I calculated the heat capacity at 300 K, elastic constant C33 and linear thermal expansion coefficient at 300 K of 6 crystals of space group R3 with PBEsol in VASP 6.6.1, and the table below lists the results.

| crystal | isobaric heat capacity at 300 K (J/(K·mol of atoms)) | C33 (GPa) | linear thermal expansion at 300 K (×10⁻⁶/K) |
|---|---|---|---|
| Ru4Si3Ge | 22.05 | 400 | 5.72 |
| AlGa3O6 | 18.31 | 367 | 6.63 |
| Mg2SiGeO6 | 17.10 | 318 | 7.03 |
| Mg2TiSiO6 | 17.48 | 293 | 7.36 |
| MgZnGe2O6 | 18.50 | 274 | 7.94 |
| Ni4Si3Ge | 23.57 | 261 | 13.59 |

Sorted by linear thermal expansion coefficient at 300 K, the crystals stand in exactly the reverse order of the one by elastic constant C33.